Calculations with r2SCAN in VASP supplied the densities of states near the Fermi level shown for the 11 crystals that contain palladium in this table. Structural relaxation was done separately, with PBE, prior to the calculations reported here. No calculation lies behind the mean atomic mass, which is determined by the composition given in the formula.

```
crystal   structure  mean atomic mass (u)  DOS within 0.2 eV of the Fermi level (states/eV per atom)
PdPb2        I4/mcm                   174                                                       0.50
ZnAl4Pd        I422                    47                                                       0.34
PdPtSiGe     P2_1/m                   101                                                       0.26
Al3Pd2        P-3m1                    59                                                       0.22
ZnPd4Pb       P-6m2                   116                                                       0.37
Pd2Ge      P6_3/mmc                    95                                                       0.50
AgPdSi2        Cmcm                    68                                                       0.37
Pd2SiGe      P2_1/m                    78                                                       0.29
Ta6PdPt      P4/mmm                   173                                                       0.91
PdPtW6       P4/mmm                   176                                                       0.71
Au5Pd3         P4mm                   163                                                       0.54
```

Crystals with a higher density of states near the Fermi level tend to have a higher mean atomic mass as well, though the trend is not strict. Compare AgPdSi2 with PdPtSiGe. The former has the higher density of states near the Fermi level, 0.37 states/eV per atom against 0.26 states/eV per atom, but its mean atomic mass is lower, 68 u against 101 u. The highest density of states near the Fermi level in the set belongs to Ta6PdPt (0.91 states/eV per atom), and the lowest belongs to Al3Pd2 (0.22 states/eV per atom).